Volume per atom and density of crystals that contain gallium from calculation

We calculate the volume per atom and density of 10 crystals that contain gallium with PBE, using the unnamed plane-wave code, and collect the results in the table below. The column with the mean atomic mass follows from the formula and does not depend on the calculations.

```
crystal,structure,mean atomic mass (u),volume per atom (Å³),density (g/cm³)
Be4Ga2C,P4mm,27,13.46,3.31
Al3GaSb4,I-42m,80,30.12,4.39
ScGa5S,P222,61,21.12,4.78
GaBAs4,F-43m,63,20.13,5.23
GaTlSe3,cubic perovskite,102,26.58,6.39
Ti2Ga3,P6/mmm,61,25.66,3.95
Ga2N,F-43m,51,15.93,5.33
GaC2,Pn-3m,31,14.94,3.47
AlGa2N2,P6/mmm,39,19.83,3.26
GaAs3,P-31m,74,22.93,5.33
```

The volume per atom ranges from 13.46 Å³ for Be4Ga2C up to 30.12 Å³ for Al3GaSb4. Sort the table by mean atomic mass, and the volume per atom mostly increases along with it. GaBAs4 and Ti2Ga3 go against the tendency. The mean atomic mass of GaBAs4 is higher (63 u, compared with 61 u), and still its volume per atom is smaller: 20.13 Å³ compared with 25.66 Å³.